### Calculated density and density of states near the Fermi level of crystals of space group Cmmm

We report the density and density of states near the Fermi level of 12 crystals of space group Cmmm. Every value results from a calculation with rev-vdW-DF2 in VASP.

| crystal | density (g/cm³) | DOS within 0.2 eV of the Fermi level (states/eV per atom) |
|---|---|---|
| Ta5Mo | 15.822 | 1.15 |
| Ta5W | 17.168 | 1.14 |
| Nb3Pd | 9.323 | 0.85 |
| Nb3Au | 11.120 | 0.72 |
| ZrTaCo4Si4 | 7.935 | 0.48 |
| W2O5 | 8.136 | 0.27 |
| AuBiH4 | 8.761 | 0.25 |
| CdCuH2F2 | 5.404 | 0.25 |
| CdHgH2F2 | 6.857 | 0.16 |
| TlAuH4 | 8.467 | 0.08 |
| YAuH4 | 7.393 | 0.08 |
| GaAuH4 | 6.506 | 0.01 |

A higher density of states near the Fermi level mostly goes with a higher density in this set. CdCuH2F2 and TlAuH4 illustrate a departure: the density of states near the Fermi level is 0.25 states/eV per atom for CdCuH2F2 and 0.08 states/eV per atom for TlAuH4, but the density of CdCuH2F2 (5.404 g/cm³) is lower than that of TlAuH4 (8.467 g/cm³). The highest density of states near the Fermi level belongs to Ta5Mo (1.15 states/eV per atom) and the lowest density of states near the Fermi level to GaAuH4 (0.01 states/eV per atom). The 6 crystals that contain hydrogen have a mean density of states near the Fermi level of 0.14 states/eV per atom, and the remaining ones a mean density of states near the Fermi level of 0.77 states/eV per atom.